Calculated volume per atom, maximum atomic spin moment and lattice parameter b for crystals of space group Immm that contain iridium

Below are 6 crystals of space group Immm that contain iridium. Their volume per atom, maximum atomic spin moment and lattice parameter b come from PBE+U calculations carried out in VASP.

```
crystal,volume per atom (Å³),max. spin moment of an atom (μB),b (Å)
Eu3Zn7Ir4,20.4,6.7,10.017
Gd3Ga8IrRu2,18.7,6.9,9.793
Gd3In5Ir6,20.9,6.9,9.604
EuYIr2As4,20.0,6.7,8.830
GdZn6Cu2Ir4,15.7,6.9,8.494
NaFe3Ir4O12,11.1,3.7,7.620
```

The largest lattice parameter b belongs to Eu3Zn7Ir4, at 10.017 Å. The smallest belongs to NaFe3Ir4O12, at 7.620 Å. The volume per atom and the lattice parameter b tend to rise together: a larger volume per atom usually means a larger lattice parameter b. Gd3In5Ir6 and Eu3Zn7Ir4 go against this tendency: Gd3In5Ir6 has the larger volume per atom (20.9 Å³ against 20.4 Å³), yet its lattice parameter b, 9.604 Å, is smaller than that of Eu3Zn7Ir4, 10.017 Å.